Below are the density, volume per atom and band gap of 10 crystals of space group P-3m1 that contain oxygen. They were calculated with PBE. The program was Quantum ESPRESSO 7.5. The column for mean atomic mass needs no calculation. It is taken from the chemical formula.

| crystal | mean atomic mass (u) | density (g/cm³) | volume per atom (Å³) | band gap (eV) |
|---|---|---|---|---|
| TiSiO4 | 23 | 1.88 | 20.582 | 3.276 |
| Sr2Li2Mg2O5 | 29 | 3.98 | 12.045 | 3.292 |
| Li2ScInO4 | 30 | 3.73 | 13.242 | 2.378 |
| ZrSiO4 | 31 | 2.22 | 22.890 | 3.972 |
| YScTi2O6 | 33 | 4.40 | 12.293 | 0.000 |
| Zr2NbO6 | 41 | 6.27 | 10.921 | 0.000 |
| HfSiO4 | 45 | 3.28 | 22.799 | 3.936 |
| Cs3ScV2O8 | 48 | 4.30 | 18.561 | 3.111 |
| ZrHf2O6 | 60 | 9.14 | 10.990 | 3.539 |
| Nb2Pb4O9 | 77 | 7.81 | 16.431 | 2.443 |

ZrSiO4 has the largest volume per atom in the table, at 22.890 Å³. Zr2NbO6 has the smallest, at 10.921 Å³. The table shows a tendency. The volume per atom mostly falls as the density grows. Nb2Pb4O9 and Sr2Li2Mg2O5 form an exception. Nb2Pb4O9 has the higher density of the two, with 7.81 g/cm³ against 3.98 g/cm³. Its volume per atom, however, is larger, with 16.431 Å³ against 12.045 Å³. For Nb2Pb4O9, the mean atomic mass is 77 u. For Sr2Li2Mg2O5, it is 29 u. This gap in mass makes Nb2Pb4O9 denser, even with its larger volume per atom. Density is simply mean atomic mass over volume per atom. The tendency also fails for Cs3ScV2O8 and Li2ScInO4. Here Cs3ScV2O8 has a higher density (4.30 g/cm³ versus 3.73 g/cm³). Its volume per atom, however, is larger (18.561 Å³ versus 13.242 Å³). The volume per atom of Cs3ScV2O8 exceeds that of Li2ScInO4. Even so, Cs3ScV2O8 has the higher density. Its atoms are heavier on average: 48 u compared with 30 u. Density is mean atomic mass divided by volume per atom. The heavier atoms therefore account for the result. The mean volume per atom is 22.090 Å³ for the 3 crystals that contain silicon. It is 13.498 Å³ for all other crystals. In the series TiSiO4 20.582 Å³, ZrSiO4 22.890 Å³, HfSiO4 22.799 Å³, one element is replaced by the next one down its group. The volume per atom shows no steady trend along the series.